# Band gap and electron affinity of films that contain lead

This table covers 11 films that contain lead. Its columns give the band gap and electron affinity, computed with r2SCAN using the unnamed code. One point on the geometry. The structures come from an earlier relaxation with PBE.

| crystal | crystal structure | film | band gap (eV) | electron affinity (eV) |
|---|---|---|---|---|
| Pb3Se2S(001) | Immm | 19.6 Å | 0.57 | 4.1 |
| SnPb4S5(100) | I4/mmm | 8.5 Å | 1.42 | 3.2 |
| Sn4PbTe2S3(11-20) | R3m | 8.6 Å | 1.14 | 3.6 |
| CdPbSeS(11-20) | R3m | 6.3 Å | 1.97 | 3.6 |
| Pb4TeSeS2(11-20) | R3m | 11.0 Å | 1.00 | 3.8 |
| Pb6Te2SeS3(100) | C2/m | 6.6 Å | 0.24 | 4.3 |
| CdPbTe2(10-10) | R-3m | 7.8 Å | 1.06 | 4.1 |
| Sn4PbTe4Se(110) | I4mm | 12.8 Å | 0.67 | 3.6 |
| SiGe2Pb(010) | Cm | 4.2 Å | 0.49 | 4.3 |
| YTaPb2O6(010) | Amm2 | 9.3 Å | 2.86 | 3.4 |
| Pb4SeS3(11-20) | R-3m | 10.7 Å | 0.43 | 4.2 |

3 of the crystals contain tin. Their average electron affinity comes to 3.5 eV. The other crystals average 4.0 eV. Now compare the electron affinity with the band gap. Crystals whose electron affinity is larger mostly have a smaller band gap. This is a tendency, not a strict rule. Compare CdPbTe2(10-10) with Sn4PbTe4Se(110). The electron affinity is 4.1 eV for CdPbTe2(10-10) and 3.6 eV for Sn4PbTe4Se(110). The band gap is 1.06 eV for CdPbTe2(10-10) and 0.67 eV for Sn4PbTe4Se(110). So here the trend breaks, since the band gap of CdPbTe2(10-10) is larger.